For 16 point defects in crystals that contain palladium, the change in volume per atom and distance to the site's neighbours below were calculated with PET-OMAD-S in UPET.

```json
[
  {"crystal": "Pd6SiGe2", "crystal structure": "P-6", "defect": "16.7% Ga", "change in volume (%)": 0.0, "mean distance to neighbours (Å)": 2.45},
  {"crystal": "PdP2", "crystal structure": "Pa-3", "defect": "25% Ag", "change in volume (%)": 2.8, "mean distance to neighbours (Å)": 2.48},
  {"crystal": "Pd3P", "crystal structure": "Pnma", "defect": "As-doped, cell of 32 atoms", "change in volume (%)": 1.0, "mean distance to neighbours (Å)": 2.48},
  {"crystal": "PdSbSe", "crystal structure": "P2_13", "defect": "P-doped, cell of 24 atoms", "change in volume (%)": -1.4, "mean distance to neighbours (Å)": 2.50},
  {"crystal": "PdRuSi2", "crystal structure": "Pmn2_1", "defect": "25% Zn", "change in volume (%)": 2.1, "mean distance to neighbours (Å)": 2.56},
  {"crystal": "PdPtTe4", "crystal structure": "P-3m1", "defect": "Se-doped, cell of 24 atoms", "change in volume (%)": -0.9, "mean distance to neighbours (Å)": 2.58},
  {"crystal": "PdPtSi2", "crystal structure": "Pmn2_1", "defect": "6.25% Ga", "change in volume (%)": 0.3, "mean distance to neighbours (Å)": 2.63},
  {"crystal": "PdIrSi2", "crystal structure": "Pmn2_1", "defect": "12.5% Zn", "change in volume (%)": 0.1, "mean distance to neighbours (Å)": 2.63},
  {"crystal": "PdPt3Si4", "crystal structure": "Pm", "defect": "Au-doped, cell of 32 atoms", "change in volume (%)": 0.7, "mean distance to neighbours (Å)": 2.70},
  {"crystal": "Pd", "crystal structure": "fcc", "defect": "3.7% Ta", "change in volume (%)": 0.4, "mean distance to neighbours (Å)": 2.71},
  {"crystal": "TiPd3", "crystal structure": "P6_3/mmc", "defect": "2.78% Au", "change in volume (%)": 0.4, "mean distance to neighbours (Å)": 2.76},
  {"crystal": "Pd3Pt5", "crystal structure": "P2/m", "defect": "16.7% In", "change in volume (%)": 1.8, "mean distance to neighbours (Å)": 2.78},
  {"crystal": "PdSe", "crystal structure": "P4_2/m", "defect": "Bi-doped, cell of 32 atoms", "change in volume (%)": 2.4, "mean distance to neighbours (Å)": 2.80},
  {"crystal": "Pd9Sn2Bi", "crystal structure": "P4/mmm", "defect": "25% Cd", "change in volume (%)": -0.3, "mean distance to neighbours (Å)": 2.82},
  {"crystal": "PdPtSiGe", "crystal structure": "P2_1/m", "defect": "Bi-doped, cell of 32 atoms", "change in volume (%)": 2.7, "mean distance to neighbours (Å)": 2.83},
  {"crystal": "PdTe", "crystal structure": "NiAs type", "defect": "I-doped, cell of 32 atoms", "change in volume (%)": 0.5, "mean distance to neighbours (Å)": 2.86}
]
```

The largest change in volume per atom belongs to PdP2 with 25% Ag, the smallest to P-doped PdSbSe. No clear trend links distance to the site's neighbours and change in volume per atom across these crystals. For Pd9Sn2Bi with 25% Cd and Bi-doped PdPtSiGe, the distance to the site's neighbours is close (2.82 Å, 2.83 Å), while the change in volume per atom is not (−0.3 %, 2.7 %).